# Computed lattice parameter a and maximum atomic spin moment of crystals of space group P2_13

I ran PBEsol calculations in VASP for 12 crystals of space group P2_13, and the table gives their lattice parameter a and maximum atomic spin moment.

```
crystal,a (Å),max. spin moment of an atom (μB)
CrGe,4.700,0.8
MnSi,4.472,1.0
FeGe,4.599,1.1
FeSn,4.985,1.4
AlFe,4.615,1.6
GaFe,4.650,2.0
MnGe,4.683,2.0
MnGa,4.704,2.1
Fe3NiSi,6.014,2.1
FePb,5.252,2.3
MnPb,5.380,3.2
LiMnF3,6.094,4.6
```

Crystals with a larger lattice parameter a mostly have a larger maximum atomic spin moment as well. The tendency does not hold for CrGe and AlFe. With 4.700 Å against 4.615 Å, CrGe has the larger lattice parameter a, but its maximum atomic spin moment, 0.8 μB, is smaller than that of AlFe, 1.6 μB.